Results for films with (110) faces that contain sulfur: minimum direct gap and electron affinity

This entry records the minimum direct gap and electron affinity of 13 films with (110) faces that contain sulfur. The values came from HSE06 calculations run in VASP. Structures used here came from an earlier relaxation with PBEsol.

```
crystal            crystal structure                    film  minimum direct gap (eV)  electron affinity (eV)
KHS(110)                      P2_1/m                   9.5 Å                     4.24                    1.13
BaS(110)                   rock salt                  15.7 Å                     2.60                    1.82
Pb2SeS(110)                   P4/mmm                   6.0 Å                     1.99                    2.65
ZnS(110)                 zinc blende                   9.5 Å                     3.67                    3.07
PbS(110)                   rock salt                   8.3 Å                     1.99                    3.07
PbSnS2(110)                   P4/mmm                   8.8 Å                     0.61                    3.31
VGaS4(110)                      Cmcm                  16.9 Å                     1.60                    3.43
SnS(110)                   rock salt                  12.2 Å                     1.06                    3.60
CuInS2(110)                    I-42d                   7.8 Å                     1.76                    4.04
SnSeS(110)                    I4_1md                   5.3 Å                     1.96                    4.42
CdS(110)                   rock salt                  17.2 Å                     0.92                    4.71
TiSnS4(110)                        –   8 Å, S at the surface                     1.40                    5.19
Ti3Sn3Se2S10(110)                  –  8 Å, Se at the surface                     1.33                    5.23
```

A larger minimum direct gap tended to go with a smaller electron affinity in this table. Against this tendency, the electron affinity of SnSeS(110) (4.42 eV) was larger than that of PbSnS2(110) (3.31 eV), even though SnSeS(110) had the larger minimum direct gap (1.96 eV against 0.61 eV). Similar minimum direct gap did not mean similar electron affinity here. For Pb2SeS(110) and SnSeS(110) the minimum direct gap was 1.99 eV and 1.96 eV, while the electron affinity was 2.65 eV and 4.42 eV.